The table below lists the change in volume per atom and distance to the site's neighbours of 19 point defects in crystals that contain lutetium, all calculated with PET-OMat-S in UPET.

| crystal | crystal structure | defect | change in volume (%) | mean distance to neighbours (Å) |
|---|---|---|---|---|
| LuB2C2 | P4/mbm | 25% N | −0.352 | 1.530 |
| LuYSi2O7 | C2 | 7.14% N | 0.506 | 1.704 |
| LuRuB4 | Pbam | 6.25% C | −0.709 | 1.731 |
| LuNbSi2O8 | I-4m2 | Fe-doped, cell of 36 atoms | 2.378 | 1.820 |
| LuSc2F9 | Cmmm | Al-doped, cell of 24 atoms | −4.751 | 1.864 |
| Lu2O3 | P-3m1 | Hf-doped, −1.5% biaxial strain in the (0001) plane, cell of 30 atoms | −0.154 | 2.199 |
| LuF3 | P-3m1 | Y-doped, cell of 36 atoms | 0.909 | 2.284 |
| LuY2ScO6 | R3 | Ca-doped, cell of 40 atoms | 0.207 | 2.400 |
| LuAlO3 | R32 | 4.17% P | 5.519 | 2.411 |
| LuFe2 | cubic Laves | Mn-doped, cell of 24 atoms | −0.024 | 2.522 |
| Cs2LiLuCl6 | Fm-3m | Bi-doped, cell of 40 atoms | 1.739 | 2.723 |
| LuTlSe2 | R-3m | 25% P | −4.103 | 2.789 |
| LuIr | CsCl type | 12.5% Sc | −1.270 | 2.861 |
| NaLuS2 | R-3m | Sr-doped, cell of 28 atoms | 2.547 | 2.908 |
| LuInCu2 | Heusler | 25% Ag | 4.810 | 2.912 |
| LuNi2 | cubic Laves | 25% Sc | −1.606 | 2.926 |
| LuYBiAs | R3m | 14.3% S | −2.538 | 2.958 |
| KLuS2 | R-3m | 14.3% Sr | −2.030 | 3.076 |
| Lu4P2S3 | P-6m2 | Si-doped, cell of 27 atoms | 0.961 | 3.099 |

In this table the distance to the site's neighbours and the change in volume per atom show no clear relation to each other. Looking at the distance to the site's neighbours, the values span from 1.530 Å for LuB2C2 with 25% N to 3.099 Å for Si-doped Lu4P2S3. Taken as a group, the 3 crystals that contain sulfur have a mean distance to the site's neighbours of 3.028 Å, the others one of 2.352 Å.